### Calculated mean nearest-neighbour distance and minimum direct gap for crystals that contain aluminium

The following table gives the mean nearest-neighbour distance and minimum direct gap of 12 crystals that contain aluminium. The values are results of LDA calculations carried out in GPAW 26.7.0. Only the mean atomic mass is not a computed value. It is given by the formula of each crystal. Calculations such as these leave open whether all of the crystals can be produced. Some exist only on paper.

<table>
<tr><th>crystal</th><th>mean nearest-neighbour distance (Å)</th><th>mean atomic mass (u)</th><th>minimum direct gap (eV)</th></tr>
<tr><td>Al2TeSe (R3m)</td><td>2.53</td><td>65</td><td>1.141</td></tr>
<tr><td>Al4Sb2AsP (Pmm2)</td><td>2.47</td><td>57</td><td>0.606</td></tr>
<tr><td>AlIn2AsP2 (I-4m2)</td><td>2.46</td><td>66</td><td>0.908</td></tr>
<tr><td>Al5GaAs6 (Pmm2)</td><td>2.44</td><td>55</td><td>1.301</td></tr>
<tr><td>LiAl2AgSe4 (I-4)</td><td>2.42</td><td>61</td><td>2.034</td></tr>
<tr><td>Al3InP4 (I-42m)</td><td>2.37</td><td>40</td><td>1.571</td></tr>
<tr><td>Al3InP4 (Pm)</td><td>2.37</td><td>40</td><td>1.615</td></tr>
<tr><td>BaAlGeH (P3m1)</td><td>2.14</td><td>59</td><td>1.209</td></tr>
<tr><td>YAl2InN4 (I-4)</td><td>1.97</td><td>39</td><td>2.349</td></tr>
<tr><td>Al5InN6 (P3m1)</td><td>1.90</td><td>28</td><td>1.597</td></tr>
<tr><td>Nb3Al3N8 (P-6)</td><td>1.85</td><td>34</td><td>1.428</td></tr>
<tr><td>Al2O3 (C2/m)</td><td>1.78</td><td>20</td><td>5.054</td></tr>
</table>

The largest mean nearest-neighbour distance belongs to Al2TeSe (2.53 Å) and the smallest to Al2O3 (1.78 Å). Sorting the table by mean nearest-neighbour distance shows the mean atomic mass increasing for the most part. Al4Sb2AsP and LiAl2AgSe4 do not fit the pattern. With 2.47 Å, Al4Sb2AsP has a larger mean nearest-neighbour distance than LiAl2AgSe4 with 2.42 Å, yet the mean atomic mass of Al4Sb2AsP (57 u) is lower than that of LiAl2AgSe4 (61 u). Another exception is found for Al5GaAs6 and BaAlGeH. The mean nearest-neighbour distance of Al5GaAs6 (2.44 Å) is larger than that of BaAlGeH (2.14 Å), whereas the mean atomic mass of Al5GaAs6, at 55 u, is lower than the 59 u obtained for BaAlGeH.